Below are the band gap and effective electron mass for 10 crystals that contain gallium, calculated with PBE as implemented in SIESTA. Before these calculations, all structures had been relaxed with r2SCAN. Unlike the other columns, the mean atomic mass is simply worked out from the formula.

| crystal | structure | band gap (eV) | electron mass (mₑ) | mean atomic mass (u) |
|---|---|---|---|---|
| MnGaS2I | P2/m | 0.340 | 0.757 | 63.14 |
| GaIn3Hg2Se8 | C2 | 0.878 | 0.108 | 103.37 |
| Ga3InHg2Se8 | C2 | 1.042 | 0.119 | 96.92 |
| Ga2InBN4 | P3m1 | 1.074 | 0.188 | 40.14 |
| Ga2HgSe4 | I-4 | 1.179 | 0.122 | 93.70 |
| GaInO3 | R-3c | 1.496 | 0.170 | 46.51 |
| YGa2BN4 | P3m1 | 1.777 | 0.225 | 36.90 |
| ScGa2BN4 | P3m1 | 2.130 | 0.761 | 31.41 |
| AlGaS3 | Cc | 2.320 | 0.394 | 38.58 |
| GaAlN2 | P3m1 | 2.719 | 0.267 | 31.18 |

On the whole, a larger effective electron mass goes along with a lower mean atomic mass in this set. One pair that goes against the trend is MnGaS2I and YGa2BN4. The effective electron mass is 0.757 mₑ for MnGaS2I and 0.225 mₑ for YGa2BN4, while the mean atomic mass is 63.14 u and 36.90 u, so the mean atomic mass of MnGaS2I is higher despite its larger effective electron mass.